# Overview of density of states near the Fermi level and degree of spin polarisation near the Fermi level for crystals of space group R3

Below are 13 crystals of space group R3 with their density of states near the Fermi level and degree of spin polarisation near the Fermi level. All values were calculated with PBEsol in VASP. These results don't show whether each crystal can be made, and a few of them have only ever existed on paper.

| crystal | DOS within 0.2 eV of the Fermi level (states/eV per atom) | degree of spin polarisation (%) |
|---|---|---|
| CrSnBi2O6 | 0.24 | 19.8 |
| NbCr2AlSe6 | 0.32 | 52.2 |
| Cr2GaCuSe6 | 0.34 | 54.1 |
| Ti2MnCoO6 | 0.39 | 96.9 |
| NbMn2NiO6 | 0.44 | 79.2 |
| Li2IrMoO6 | 0.48 | 48.3 |
| TiV2RuO6 | 0.48 | 72.3 |
| FeNiBi2O6 | 0.49 | 96.9 |
| Ti2AlGaO6 | 0.51 | 99.9 |
| Cu2SiGeO6 | 0.59 | 99.8 |
| Ti3GaO6 | 0.62 | 8.3 |
| InCo4Ge3 | 0.77 | 49.5 |
| Co3PdPt3 | 1.03 | 53.0 |

Co3PdPt3 has the highest density of states near the Fermi level in the table, at 1.03 states/eV per atom, and CrSnBi2O6 the lowest, at 0.24 states/eV per atom. The degree of spin polarisation near the Fermi level does not follow the density of states near the Fermi level in any clear way in this set. The mean density of states near the Fermi level is 0.30 states/eV per atom for the 3 crystals that contain chromium and 0.58 states/eV per atom for all the others.